Poisson's ratio, density and lattice parameter c for a set of crystals with the rutile structure

Calculated with PBE in GPAW 26.7.0, the Poisson's ratio, density and lattice parameter c of 6 crystals with the rutile structure are collected in the table below.

```json
[
  {"crystal": "HfO2", "Poisson's ratio": 0.294, "density (g/cm³)": 9.040, "c (Å)": 3.24},
  {"crystal": "SnO2", "Poisson's ratio": 0.289, "density (g/cm³)": 6.681, "c (Å)": 3.23},
  {"crystal": "TiO2", "Poisson's ratio": 0.279, "density (g/cm³)": 4.135, "c (Å)": 2.97},
  {"crystal": "GeO2", "Poisson's ratio": 0.254, "density (g/cm³)": 5.928, "c (Å)": 2.91},
  {"crystal": "WO2", "Poisson's ratio": 0.276, "density (g/cm³)": 10.624, "c (Å)": 2.71},
  {"crystal": "SiO2", "Poisson's ratio": 0.206, "density (g/cm³)": 4.087, "c (Å)": 2.70}
]
```

At the top of the lattice parameter c range sits HfO2 with 3.24 Å. At the bottom is SiO2 with 2.70 Å. Poisson's ratio and lattice parameter c tend to rise together here, with some exceptions. Compare WO2 with GeO2. The Poisson's ratio of WO2 is higher (0.276 against 0.254), yet its lattice parameter c (2.71 Å) is smaller than that of GeO2 (2.91 Å).

With PBE, calculated volumes are usually a little larger than measured, and densities a little too low.